## Films with (110) faces that contain selenium: calculated mean nearest-neighbour distance and surface energy

Each row of the table below is one of 12 films with (110) faces that contain selenium. The columns give the mean nearest-neighbour distance and surface energy, which we calculated with PET-OMat-S in UPET.

\begin{tabular}{lrrrr}
\hline
crystal & crystal structure & film & mean nearest-neighbour distance (Å) & surface energy (J/m²) \\
\hline
Sn4PbSe5(110) & I4/mmm & 6.0 Å & 2.7468 & 0.1 \\
SnPb4Se5(110) & I4/mmm & 9.1 Å & 2.9969 & 0.2 \\
Pb5TeSe4(110) & C2/m & 8.2 Å & 2.8809 & 0.3 \\
TiSnSe4(110) & Imma & 8.0 Å & 2.5416 & 0.2 \\
Sn2SeS3(110) & Imm2 & 10.5 Å & 2.5754 & 0.3 \\
MgCdSe2(110) & Pmn2\_1 & 7.6 Å & 2.4997 & 0.6 \\
TaNbSe8(110) & P422 & 8.3 Å & 2.4730 & 0.0 \\
LuSe(110) & rock salt & 5.9 Å & 2.8057 & 0.6 \\
InCuSe2(110) & I-42d & 6.2 Å & 2.4349 & 0.3 \\
Sc5As4Se(110) & I4/m & 6.0 Å & 2.6203 & 1.1 \\
ScCuSe2(110) & I-42d & 4.0 Å & 2.4519 & 0.2 \\
Pb3SeS2(110) & I4/mmm & 11.9 Å & 2.7896 & 0.1 \\
\hline
\end{tabular}

Sorting the crystals by mean nearest-neighbour distance did not put the surface energy in any clear order.